The ionisation energy, minimum direct gap and electron affinity of films with (100) faces

In the table I have put together the ionisation energy, minimum direct gap and electron affinity of 10 films with (100) faces. I calculated every value myself in VASP at the HSE03 level. The crystal structures used here had already been relaxed with PBE.

| crystal | crystal structure | film | ionisation energy (eV) | minimum direct gap (eV) | electron affinity (eV) |
|---|---|---|---|---|---|
| SiGeO4(100) | Cmmm | 12.3 Å | 9.2 | 3.99 | 5.19 |
| TiO2(100) | Pbcn | 4.6 Å | 8.8 | 4.35 | 4.48 |
| HfTiO4(100) | I-4m2 | 7.8 Å | 7.8 | 4.55 | 3.51 |
| Li3AgBrCl3(100) | I4mm | 7.8 Å | 6.8 | 4.64 | 2.77 |
| In3AsP2(100) | I-4m2 | 6.4 Å | 5.4 | 1.49 | 4.34 |
| Sc2GeTe4(100) | I-4m2 | 5.9 Å | 5.2 | 1.62 | 3.95 |
| In3Sb2As(100) | Imm2 | 9.2 Å | 5.0 | 1.16 | 3.80 |
| Pb3TeSe2(100) | Immm | 12.8 Å | 4.8 | 1.38 | 3.47 |
| Sc2GeTe2Se2(100) | Imm2 | 8.6 Å | 4.8 | 0.94 | 3.85 |
| SrSnN2(100) | P4/nmm | 6.0 Å | 4.0 | 0.26 | 3.76 |

I found the largest minimum direct gap for Li3AgBrCl3(100), at 4.64 eV, while the smallest belongs to SrSnN2(100), at 0.26 eV. In general I found that a higher ionisation energy goes together with a larger minimum direct gap, but not in every case. For SiGeO4(100) and Li3AgBrCl3(100), the relation is reversed. The ionisation energy of SiGeO4(100) is higher (9.2 eV against 6.8 eV), but its minimum direct gap is smaller (3.99 eV against 4.64 eV). I split the table into the 3 crystals that contain oxygen and the rest. The first group has a mean minimum direct gap of 4.30 eV, the second one of 1.64 eV.